Table of Fermi velocity and density of states near the Fermi level for crystals that contain yttrium

The following 8 crystals that contain yttrium are shown with Fermi velocity and density of states near the Fermi level. The calculations used PBEsol+SOC and were run in FLEUR. All calculations start from structures relaxed with r2SCAN. The mean atomic mass needs no calculation. The formula alone fixes it.

```
crystal          mean Fermi velocity (×10⁵ m/s)  mean atomic mass (u)  DOS within 0.2 eV of the Fermi level (states/eV per atom)
YMg (CsCl type)                             3.0                 56.61                                                      1.310
YS (rock salt)                              8.8                 60.48                                                      0.454
YSe (rock salt)                             8.3                 83.94                                                      0.508
YAg (CsCl type)                             5.4                 98.39                                                      0.654
YCd (CsCl type)                             3.1                100.66                                                      1.128
YIn (CsCl type)                             4.4                101.86                                                      0.540
YTe (WC type)                               2.7                108.25                                                      1.355
YTe (rock salt)                             7.8                108.25                                                      0.589
```

A higher density of states near the Fermi level goes with a lower Fermi velocity in most cases here. Not every pair fits. For YAg the density of states near the Fermi level is 0.654 states/eV per atom, for YIn it is 0.540 states/eV per atom, so YAg has the higher density of states near the Fermi level. Its Fermi velocity, 5.4 ×10⁵ m/s, is still higher than that of YIn, 4.4 ×10⁵ m/s.